The following table holds maximum gap near the Fermi level and distance to the site's neighbours of 11 point defects in crystals that contain magnesium, as computed with PBE in VASP.

| crystal | crystal structure | defect | max. gap near the Fermi level (eV) | mean distance to neighbours (Å) |
|---|---|---|---|---|
| MgSiP2 | I-42d | 25% In | 1.38 | 2.54 |
| MgAlInO4 | R3m | Sc-doped, cell of 28 atoms | 2.39 | 2.01 |
| MgCdTe2 | R3m | Ga-doped, cell of 28 atoms | 0.90 | 2.82 |
| SrMg2As2 | P-3m1 | 16.7% In, −3% biaxial strain in the (0001) plane | 1.02 | 2.74 |
| Mg2NbAlO6 | R3 | Fe-doped, cell of 40 atoms | 1.43 | 2.14 |
| MgSiN2 | Pna2_1 | Au-doped, cell of 32 atoms | 2.56 | 2.28 |
| Mg4Si3SnN8 | C2 | Al-doped, cell of 32 atoms | 2.65 | 1.92 |
| MgZn2HgTe4 | P-4m2 | Cu-doped, cell of 32 atoms | 0.59 | 2.61 |
| Mg3ZnO4 | P3m1 | Ga-doped, cell of 32 atoms | 2.12 | 1.93 |
| MgCd3S4 | P-43m | Se-doped, cell of 32 atoms | 1.51 | 2.64 |
| MgO | Pm-3n | Li-doped, cell of 24 atoms | 3.08 | 2.04 |

The maximum gap near the Fermi level and the distance to the site's neighbours tend to move in opposite directions: a larger maximum gap near the Fermi level usually comes with a smaller distance to the site's neighbours. SrMg2As2 with 16.7% In and Cu-doped MgZn2HgTe4 do not fit the tendency. With the larger maximum gap near the Fermi level (1.02 eV against 0.59 eV), SrMg2As2 with 16.7% In still has the larger distance to the site's neighbours (2.74 Å against 2.61 Å). Likewise, the comparison of Au-doped MgSiN2 with Ga-doped Mg3ZnO4 runs against the tendency. Au-doped MgSiN2 has the larger maximum gap near the Fermi level, 2.56 eV compared with 2.12 eV, but its distance to the site's neighbours of 2.28 Å is larger than the 1.93 Å we compute for Ga-doped Mg3ZnO4. For the maximum gap near the Fermi level, Li-doped MgO leads the table with 3.08 eV, and Cu-doped MgZn2HgTe4 comes last with 0.59 eV. Averaged over the 4 crystals that contain oxygen, the maximum gap near the Fermi level is 2.25 eV, against 1.52 eV for the rest.